## Crystals that contain lithium: calculated volume per atom and elastic constant C11

The following table gives calculated volume per atom and elastic constant C11 for 9 crystals that contain lithium. The calculations used PET-OMat-S and were carried out in UPET. The mean atomic mass is listed for reference only. It is taken from the formula and was not calculated.

```
crystal	structure	mean atomic mass (u)	volume per atom (Å³)	C11 (GPa)
LiCrC2O6	R32	18	10.22	146.8
LiCl	rock salt	21	17.01	51.4
Li2VZnO4	P-6m2	24	10.69	156.3
LiAl2CuPd4	R-3m	69	13.84	205.7
LiYTe2	R3m	88	37.61	32.4
Li3Au5	P3m1	126	17.06	83.0
LiAlTe2	R3m	72	30.60	50.0
Li3PdRu3O8	R-3m	37	10.38	155.9
Na5Li3	Im-3m	17	30.48	10.5
```

- Of the crystals listed, LiAl2CuPd4 has the highest elastic constant C11 (205.7 GPa) and Na5Li3 has the lowest elastic constant C11 (10.5 GPa).
- The table shows an inverse tendency between volume per atom and elastic constant C11. A larger volume per atom mostly comes with a lower elastic constant C11.
- When LiAl2CuPd4 and LiCrC2O6 are compared, the tendency is reversed: LiAl2CuPd4 has the larger volume per atom, 13.84 Å³ against 10.22 Å³, yet its elastic constant C11 is higher, 205.7 GPa against 146.8 GPa.